For 9 films with (111) faces, the density of states near the Fermi level and work function were calculated with GPAW 26.7.0 at the MS2 level. The results are given in the table. The calculations were based on structures relaxed in advance with PBE.

```json
[
  {"crystal": "Pd(111)", "crystal structure": "fcc", "film": "13.7 Å", "DOS within 0.2 eV of the Fermi level (states/eV per atom)": 2.1, "work function (eV)": 5.27},
  {"crystal": "CoRh(111)", "crystal structure": "–", "film": "8 Å, Rh at the surface", "DOS within 0.2 eV of the Fermi level (states/eV per atom)": 0.9, "work function (eV)": 5.19},
  {"crystal": "Co(111)", "crystal structure": "–", "film": "8 Å, Co at the surface", "DOS within 0.2 eV of the Fermi level (states/eV per atom)": 0.8, "work function (eV)": 4.93},
  {"crystal": "Mo(111)", "crystal structure": "–", "film": "13 Å, Mo at the surface", "DOS within 0.2 eV of the Fermi level (states/eV per atom)": 0.8, "work function (eV)": 4.05},
  {"crystal": "AuMo6(111)", "crystal structure": "–", "film": "13 Å, Au at the surface", "DOS within 0.2 eV of the Fermi level (states/eV per atom)": 0.7, "work function (eV)": 4.74},
  {"crystal": "TiH2(111)", "crystal structure": "–", "film": "10 Å, H at the surface", "DOS within 0.2 eV of the Fermi level (states/eV per atom)": 0.6, "work function (eV)": 3.99},
  {"crystal": "PtSn2(111)", "crystal structure": "fluorite", "film": "15.1 Å", "DOS within 0.2 eV of the Fermi level (states/eV per atom)": 0.5, "work function (eV)": 4.22},
  {"crystal": "Ti2H3Br(111)", "crystal structure": "–", "film": "10 Å, Br at the surface", "DOS within 0.2 eV of the Fermi level (states/eV per atom)": 0.4, "work function (eV)": 3.37},
  {"crystal": "Al2Pd(111)", "crystal structure": "antifluorite", "film": "17.2 Å", "DOS within 0.2 eV of the Fermi level (states/eV per atom)": 0.4, "work function (eV)": 4.15}
]
```

Among the crystals listed, the work function is largest for Pd(111), at 5.27 eV, and smallest for Ti2H3Br(111), at 3.37 eV. A tendency is observed for the density of states near the Fermi level to be higher where the work function is larger.

A departure from this tendency is seen for PtSn2(111) and Mo(111). Although the work function of PtSn2(111) (4.22 eV) is larger than that of Mo(111) (4.05 eV), its density of states near the Fermi level is lower, at 0.5 states/eV per atom against 0.8 states/eV per atom. For Al2Pd(111) relative to TiH2(111), too, the tendency is not observed. With 4.15 eV against 3.99 eV, the work function of Al2Pd(111) is larger, whereas its density of states near the Fermi level of 0.4 states/eV per atom is lower than the value of 0.6 states/eV per atom found for TiH2(111).